The following entries cover 19 point defects in crystals that contain indium. Their maximum shift of a host atom and maximum gap near the Fermi level are calculated values, obtained with PBEsol in Quantum ESPRESSO.

| crystal | crystal structure | defect | max. shift of a host atom (Å) | max. gap near the Fermi level (eV) |
|---|---|---|---|---|
| AlInO3 | P6_3/mmc | Al vacancy, cell of 29 atoms | 0.238 | 2.27 |
| Al3InN4 | Pm-3m | Al-on-In antisite, cell of 32 atoms | 0.113 | 2.02 |
| Al2GaInN4 | Pm | Ga-on-Al antisite (site 1 of 2), cell of 32 atoms | 0.051 | 1.74 |
| GaInO3 | R-3 | Ga-on-In antisite, cell of 40 atoms | 0.155 | 1.70 |
| YScAl2In2N6 | P3m1 | Al vacancy (site 2 of 2), cell of 35 atoms | 0.204 | 1.32 |
| In2MoO6 | P-31m | O vacancy, cell of 26 atoms | 0.630 | 1.30 |
| InAlN2 | P3m1 | In vacancy, cell of 35 atoms | 0.183 | 1.11 |
| Ga5InP6 | Pmm2 | Ga vacancy (site 2 of 3), cell of 23 atoms | 0.245 | 0.98 |
| AlGaIn2S6 | R3 | H interstitial, cell of 31 atoms | 0.336 | 0.95 |
| Sc5AlInN7 | Cm | O interstitial, cell of 29 atoms | 0.503 | 0.92 |
| AlGaIn2N4 | Pm | In-on-Ga antisite, cell of 32 atoms | 0.172 | 0.87 |
| MgIn2S4 | spinel | S interstitial, cell of 29 atoms | 0.887 | 0.87 |
| ScAl2In3N6 | P3m1 | N vacancy (site 2 of 6), cell of 35 atoms | 0.210 | 0.82 |
| Y2Sc2InN5 | C2/m | N vacancy (next to 2 Sc and 4 Y), cell of 29 atoms | 0.128 | 0.78 |
| Ga2InN3 | P-3m1 | O interstitial, cell of 25 atoms | 0.691 | 0.66 |
| Sc4InN5 | R-3m | N vacancy (site 2 of 3), cell of 29 atoms | 0.102 | 0.60 |
| InP | I-4m2 | Li interstitial, +2% biaxial strain in the (001) plane, cell of 33 atoms | 0.095 | 0.37 |
| Ga3InP4 | R3m | Ga-on-P antisite (site 3 of 4), cell of 32 atoms | 0.084 | 0.35 |
| GaInCu2O4 | P2/m | Cu interstitial, cell of 33 atoms | 0.475 | 0.33 |

In this table the largest maximum shift of a host atom belongs to the S interstitial in MgIn2S4 (0.887 Å) and the smallest to the Ga-on-Al antisite in Al2GaInN4 (0.051 Å). The values give no sign of a systematic link between the maximum shift of a host atom and the maximum gap near the Fermi level.